Point defects in crystals that contain niobium, distance to the site's neighbours and substitution energy

The table below lists distance to the site's neighbours and substitution energy for 9 point defects in crystals that contain niobium, all calculated with PBEsol in VASP.

```
crystal    crystal structure                      defect  mean distance to neighbours (Å)  substitution energy (eV)
Ba2TiNbO6             P4/mmm   N-doped, cell of 40 atoms                            1.939                       3.4
TaNbN2                  Pmm2   P-doped, cell of 32 atoms                            2.339                       3.0
Ti2Nb2CN3             I4/mmm   W-doped, cell of 32 atoms                            2.139                       1.9
HfNbO4                 P-4m2  Bi-doped, cell of 24 atoms                            2.411                       1.5
NbAs                  I4_1md   W-doped, cell of 36 atoms                            2.582                       1.5
NbP                   I4_1md  As-doped, cell of 36 atoms                            2.568                       0.8
LaNbO4                  C2/c  Lu-doped, cell of 24 atoms                            2.358                       0.4
NbMoN2                 P-3m1  Mn-doped, cell of 32 atoms                            2.207                      -0.5
NbAsO5                P4/nmm  Mo-doped, cell of 28 atoms                            1.781                      -1.9
```

We see no clear connection between distance to the site's neighbours and substitution energy for these crystals. The distance to the site's neighbours of P-doped TaNbN2 (2.339 Å) is almost that of Lu-doped LaNbO4 (2.358 Å), while the substitution energy is 3.0 eV for P-doped TaNbN2 and 0.4 eV for Lu-doped LaNbO4. The substitution energy runs from -1.9 eV for Mo-doped NbAsO5 up to 3.4 eV for N-doped Ba2TiNbO6.